The table lists the defect formation energy and density of states near the Fermi level of 7 copper interstitials, calculated with PBEsol in VASP.

| crystal | crystal structure | defect | defect formation energy (eV) | DOS within 0.4 eV of the Fermi level (states/eV per atom) |
|---|---|---|---|---|
| Ge | diamond | Cu interstitial, cell of 33 atoms | 1.73 | 0.127 |
| Ga2InB2Sb5 | R3m | Cu interstitial, cell of 31 atoms | 1.22 | 0.215 |
| Cu2As | P4/nmm | Cu interstitial, cell of 25 atoms | 0.90 | 0.303 |
| MgSnSb2 | R3m | Cu interstitial, cell of 29 atoms | -0.11 | 0.235 |
| GaIn3Sb2As2 | Pm | Cu interstitial, cell of 33 atoms | 0.47 | 0.385 |
| RbTiPBr2 | P-6m2 | Cu interstitial, cell of 36 atoms | -0.33 | 0.308 |
| Ga2PN | P3m1 | Cu interstitial, cell of 37 atoms | 1.51 | 0.082 |

The density of states near the Fermi level is highest for the Cu interstitial in GaIn3Sb2As2 (0.385 states/eV per atom) and lowest for the Cu interstitial in Ga2PN (0.082 states/eV per atom). Density of states near the Fermi level and defect formation energy mostly move in opposite directions here. Compare the Cu interstitial in Ge and the Cu interstitial in Ga2PN: the density of states near the Fermi level is 0.127 states/eV per atom against 0.082 states/eV per atom, the defect formation energy 1.73 eV against 1.51 eV, so the Cu interstitial in Ge combines a higher density of states near the Fermi level with a defect formation energy that is higher. The defect formation energy of the Cu interstitial in Cu2As is 0.90 eV, that of the Cu interstitial in RbTiPBr2 -0.33 eV, although their density of states near the Fermi level is nearly the same (0.303 states/eV per atom against 0.308 states/eV per atom). Only neutral defects are considered, and atoms are exchanged with the pure elements in computing their energies.